**Crystals of the CsCl type, with product of resistivity and mean free path and Drude plasma energy**

Calculated product of resistivity and mean free path and Drude plasma energy are tabulated for 7 crystals of the CsCl type. Calculations were done with PBE in GPAW 26.7.0. Mean atomic masses are taken from the formulas, not from the calculations.

| crystal | resistivity × mean free path (×10⁻¹⁶ Ω m²) | Drude plasma energy (eV) | mean atomic mass (u) |
|---|---|---|---|
| AlRu | 5.6 | 7.6 | 64 |
| LaZn | 11.6 | 4.7 | 102 |
| LuHg | 12.2 | 5.1 | 188 |
| CrFe | 5.3 | 5.4 | 54 |
| RuSi | 16.7 | 5.7 | 65 |
| MgAg | 9.3 | 8.4 | 66 |
| AlIr | 23.0 | 4.3 | 110 |

AlIr has the largest product of resistivity and mean free path in the table, at 23.0 ×10⁻¹⁶ Ω m². CrFe has the smallest, at 5.3 ×10⁻¹⁶ Ω m². A tendency is seen: as the product of resistivity and mean free path rises, the mean atomic mass mostly rises with it. Against this trend, the mean atomic mass of RuSi (65 u) is lower than that of LaZn (102 u), even though the product of resistivity and mean free path of RuSi (16.7 ×10⁻¹⁶ Ω m²) is larger than that of LaZn (11.6 ×10⁻¹⁶ Ω m²).